## Volume per atom and band gap of crystals that contain oxygen

Here we look at 11 crystals that contain oxygen. Their volume per atom and band gap, given in the table, come from calculations with rVV10 carried out in Quantum ESPRESSO 7.5. Only the mean atomic mass does not stem from the calculations, since the formula already determines it.

```
crystal   structure  volume per atom (Å³)  band gap (eV)  mean atomic mass (u)
AuO2          Fd-3m                 16.81          0.000                 76.32
InCuO2     P6_3/mmc                 14.28          0.200                 52.59
CaCdC2O6        R-3                 12.11          3.306                 27.25
PtO2      CdI2 type                 11.85          1.192                 75.69
HfSnO4         Cmmm                 12.86          2.017                 60.20
SnO          Pmn2_1                 19.51          1.397                 67.35
SiO2         rutile                  8.15          4.865                 20.03
ZrO2       P4_2/nmc                 11.66          3.980                 41.07
MgCdO2       P4/mmm                 12.10          0.270                 42.18
SrRu2O6       P-31m                 13.83          0.000                 42.86
MgO       rock salt                  9.61          4.459                 20.15
```

- The band gap and the volume per atom tend to move in opposite directions: where the band gap is larger, the volume per atom is usually smaller.
- SnO and SrRu2O6 go against this tendency. SnO has the larger band gap (1.397 eV against 0.000 eV), yet its volume per atom is larger: 19.51 Å³ against 13.83 Å³.
- Likewise, CaCdC2O6 has a larger band gap than PtO2 (3.306 eV versus 1.192 eV), but its volume per atom is larger, with 12.11 Å³ for CaCdC2O6 compared with 11.85 Å³ for PtO2.
- Of all the crystals in the table, SnO has the largest volume per atom, 19.51 Å³, and SiO2 the smallest, 8.15 Å³.